**Lattice parameter b, mean nearest-neighbour distance and density of states near the Fermi level of crystals of space group Pmmm that contain iridium**

Calculations with LDA in GPAW 26.7.0 gave the lattice parameter b, mean nearest-neighbour distance and density of states near the Fermi level of 9 crystals of space group Pmmm that contain iridium. The table below shows the results.

\begin{tabular}{lrrr}
\hline
crystal & b (Å) & mean nearest-neighbour distance (Å) & DOS within 0.2 eV of the Fermi level (states/eV per atom) \\
\hline
NbCoIrRu & 3.7369 & 2.640 & 0.84 \\
TaCoIrRu & 3.7427 & 2.645 & 0.85 \\
Al5Ir & 3.7742 & 2.641 & 0.37 \\
NbCoNiIr & 3.6502 & 2.576 & 0.79 \\
TiCoNiIr & 3.6342 & 2.553 & 0.93 \\
CoNiIrW & 3.6095 & 2.551 & 0.71 \\
CoIrRuW & 3.7070 & 2.614 & 0.51 \\
TaCoNiIr & 3.6504 & 2.578 & 0.79 \\
CoNiIrMo & 3.6023 & 2.548 & 1.07 \\
\hline
\end{tabular}

Most crystals with a larger lattice parameter b also show a larger mean nearest-neighbour distance. Al5Ir and TaCoIrRu are an exception. Al5Ir has the larger lattice parameter b (3.7742 Å against 3.7427 Å). Yet its mean nearest-neighbour distance is smaller, at 2.641 Å against 2.645 Å. The mean nearest-neighbour distance of TaCoIrRu is 2.645 Å. This is the largest value in the table. The mean nearest-neighbour distance of CoNiIrMo is the smallest, at 2.548 Å. Whether all of these crystals can be made is not shown by such calculations. Some of them exist only on paper.